### Calculated maximum gap near the Fermi level, change in volume per atom and distance to the site's neighbours for point defects in crystals that contain nitrogen

Calculations with r2SCAN+rVV10 in the unnamed plane-wave code gave maximum gap near the Fermi level, change in volume per atom and distance to the site's neighbours for 16 point defects in crystals that contain nitrogen, as tabulated below.

```
crystal	crystal structure	defect	max. gap near the Fermi level (eV)	change in volume (%)	mean distance to neighbours (Å)
Si5GeN8	Pm	S-doped, cell of 42 atoms	3.7	2.51	2.15
AlGa5N6	P3m1	Ge-doped, cell of 48 atoms	2.4	0.77	1.91
HgCN2	P2_1/c	Zn-doped, cell of 32 atoms	2.2	-2.94	1.98
Si2Ge3SnN8	Pm	S-doped, cell of 28 atoms	2.2	4.36	2.28
Si3N4	P6_3/m	8.33% Nb	2.2	3.81	1.97
Mg3N2	P6_3/mmc	P-doped, cell of 70 atoms	1.9	1.98	2.47
Ta3N5	Cmcm	Zr-doped, cell of 48 atoms	1.7	0.78	2.17
Ga3InN4	P6_3mc	Al-doped, cell of 32 atoms	1.6	-0.52	1.91
CuCSN	R3m	Ge-doped, cell of 52 atoms	1.5	1.13	1.67
InAlN2	P3m1	Ge-doped, +1.5% biaxial strain in the (0001) plane, cell of 36 atoms	1.5	-0.85	1.90
Si2N2O	Cmc2_1	25% Ru	1.1	6.59	1.92
ScAlN2	P-3m1	Sn-doped, cell of 48 atoms	0.8	0.17	2.19
Ga5InN6	P3m1	Si-doped, cell of 36 atoms	0.7	-0.39	1.79
AlGa2In3N6	P3m1	Cd-doped, cell of 36 atoms	0.5	1.88	2.23
Al2In3N5	R3m	Sn-doped, cell of 40 atoms	0.5	0.36	2.07
Al2PN	R3m	6.25% O	0.4	1.05	2.32
```

The data show no consistent pattern between maximum gap near the Fermi level and change in volume per atom. S-doped Si5GeN8 has the largest maximum gap near the Fermi level, 3.7 eV, and Al2PN with 6.25% O the smallest, 0.4 eV. The 4 entries that contain silicon have an average maximum gap near the Fermi level of 2.3 eV, compared with 1.3 eV for all other entries.